The table lists the formation energy, mean nearest-neighbour distance and density of 9 crystals of space group Pmm2 that contain oxygen, calculated with MACE-MPA-0 in MACE.

\begin{tabular}{lrrr}
\hline
crystal & formation energy (eV/atom) & mean nearest-neighbour distance (Å) & density (g/cm³) \\
\hline
InCuSn2O6 & -1.31 & 2.03 & 5.8 \\
Sn4TeO7 & -1.42 & 2.13 & 6.3 \\
Ba2HgGeO5 & -1.82 & 2.14 & 6.4 \\
NbSnPb2O6 & -1.84 & 2.06 & 7.4 \\
Ba3MgSn4O12 & -2.21 & 2.16 & 6.4 \\
NbAlPb2O6 & -2.24 & 2.03 & 8.0 \\
BaHf2SnO6 & -3.10 & 2.18 & 7.9 \\
SrHf2PbO6 & -3.13 & 2.17 & 8.6 \\
CsLuHf2O6 & -3.33 & 2.12 & 8.2 \\
\hline
\end{tabular}

Crystals with a higher formation energy tend to have a lower density. The tendency does not hold for NbSnPb2O6 and Ba3MgSn4O12. The formation energy of NbSnPb2O6, -1.84 eV/atom, is higher than that of Ba3MgSn4O12, -2.21 eV/atom, but its density, 7.4 g/cm³, is higher than the 6.4 g/cm³ of Ba3MgSn4O12. Of the crystals listed, SrHf2PbO6 has the highest density, 8.6 g/cm³, and InCuSn2O6 has the lowest, 5.8 g/cm³.